A table of densities of states near the Fermi level for crystals of space group Cmmm

For 13 crystals of space group Cmmm, the densities of states near the Fermi level were computed with HSE06. The program used was the unnamed code. The table summarises the results. All structures had been relaxed beforehand, using r2SCAN. The mean atomic mass is included for comparison. It is fixed by the formula and is not a computed result.

```
crystal   mean atomic mass (u)  DOS within 0.2 eV of the Fermi level (states/eV per atom)
In3Ni2Au                109.80                                                      0.373
In3Ni2Ag                 94.95                                                      0.364
In3Ni2Cu                 87.57                                                      0.292
Al3PtRu2                 79.69                                                      0.156
Al3RhRu2                 64.33                                                      0.303
V5Sn                     62.24                                                      0.532
V5In                     61.59                                                      0.521
Al3CuRu2                 57.77                                                      0.224
Al3NiRu2                 56.96                                                      0.170
TaMoO4                   56.82                                                      0.434
Ba2Cu3O5                 54.53                                                      0.262
V4C3                     34.26                                                      0.418
Ti4C3                    32.50                                                      0.362
```

The density of states near the Fermi level ranges from 0.156 states/eV per atom for Al3PtRu2 to 0.532 states/eV per atom for V5Sn. The mean atomic mass does not follow the density of states near the Fermi level in any clear way here. The 3 crystals that contain vanadium have a mean density of states near the Fermi level of 0.490 states/eV per atom, while the others have a mean of 0.294 states/eV per atom. For In3Ni2Ag the density of states near the Fermi level is 0.364 states/eV per atom and for Ti4C3 it is 0.362 states/eV per atom, almost the same value. The mean atomic mass, on the other hand, is 94.95 u for In3Ni2Ag and 32.50 u for Ti4C3.